This table contains calculated maximum shift of a host atom, defect formation energy and outward shift of the neighbours for 9 niobium vacancies. Method: PBEsol. Code: Quantum ESPRESSO 7.5.

| crystal | crystal structure | defect | max. shift of a host atom (Å) | defect formation energy (eV) | mean outward shift of neighbours (Å) |
|---|---|---|---|---|---|
| NaNbO3 | R-3 | Nb vacancy, cell of 39 atoms | 0.6 | 17.508 | 0.4 |
| Nb2SeCO2 | P2_1 | Nb vacancy (next to 2 C and 2 O), cell of 23 atoms | 0.8 | 3.686 | 0.3 |
| TaNbN2 | Imm2 | Nb vacancy, cell of 35 atoms | 0.1 | 4.032 | 0.1 |
| HfTa2Nb3N6 | Amm2 | Nb vacancy (site 1 of 3), cell of 23 atoms | 0.1 | 1.836 | 0.1 |
| TiNbC2 | P4/mmm | Nb vacancy, cell of 31 atoms | 0.1 | 6.959 | 0.0 |
| Ti4Nb3Al9 | P4/mmm | Nb vacancy (site 2 of 2), cell of 31 atoms | 0.1 | 1.857 | 0.0 |
| NbCr2 | cubic Laves | Nb vacancy, cell of 23 atoms | 0.1 | 4.281 | 0.0 |
| NbZn3 | Cu3Au type | Nb vacancy, cell of 31 atoms | 0.1 | 1.539 | -0.1 |
| NaLiNb2O6 | R3 | Nb vacancy (site 2 of 2), cell of 39 atoms | 0.8 | 16.271 | -0.2 |

No clear relation between outward shift of the neighbours and maximum shift of a host atom appears in this table. Of the crystals listed, the Nb vacancy in NaNbO3 has the largest outward shift of the neighbours (0.4 Å) and the Nb vacancy in NaLiNb2O6 the smallest (-0.2 Å).

Each defect is neutral, and its energy counts the exchanged atoms against the pure elements.